The calculations used WC as implemented in SIESTA. They were carried out for 15 films that contain cadmium. The table gives the resulting minimum direct gap and electron affinity.

```
crystal	crystal structure	film	minimum direct gap (eV)	electron affinity (eV)
BaCdTe2(110)	–	10 Å, Cd at the surface	0.41	5.3
CdO(110)	–	9 Å, Cd at the surface	0.59	5.2
Zn3CdO4(10-10)	–	11 Å, Cd at the surface	0.63	4.7
CdS(10-10)	P6_3mc	10.9 Å	1.27	4.6
Cd3Se2S(10-10)	–	11 Å, S at the surface	1.38	4.5
Mg3ZnCd2O6(100)	–	13 Å, Cd at the surface	0.54	4.3
Mg2Cd3O5(110)	–	9 Å, Mg at the surface	1.03	4.2
Cd3TeSe2(10-10)	–	11 Å, Te at the surface	0.80	4.2
Cd4PbS5(010)	C2/m	7.8 Å	1.09	4.1
CdSb(001)	Pbca	17.1 Å	0.56	4.0
CdSe(10-10)	wurtzite	3.7 Å	1.96	3.6
CdZnS2(11-20)	P3m1	5.9 Å	2.54	3.5
CdCN2(110)	I-42d	10.3 Å	2.85	3.5
ZnCdTeSe(11-20)	R3m	4.4 Å	2.33	3.2
Li2ZnCdP2(11-20)	R3m	4.2 Å	1.60	2.5
```

Sorted by minimum direct gap, the table starts with BaCdTe2(110) at 0.41 eV. It ends with CdCN2(110) at 2.85 eV. The minimum direct gap and the electron affinity tend to move in opposite directions. This holds for most entries. Compare CdS(10-10) with CdSb(001). CdS(10-10) has the larger minimum direct gap of the two, 1.27 eV against 0.56 eV. Its electron affinity is still larger, 4.6 eV against 4.0 eV. This pair is an exception. The mean minimum direct gap is 0.70 eV for the 4 crystals that contain oxygen. For the rest it is 1.53 eV.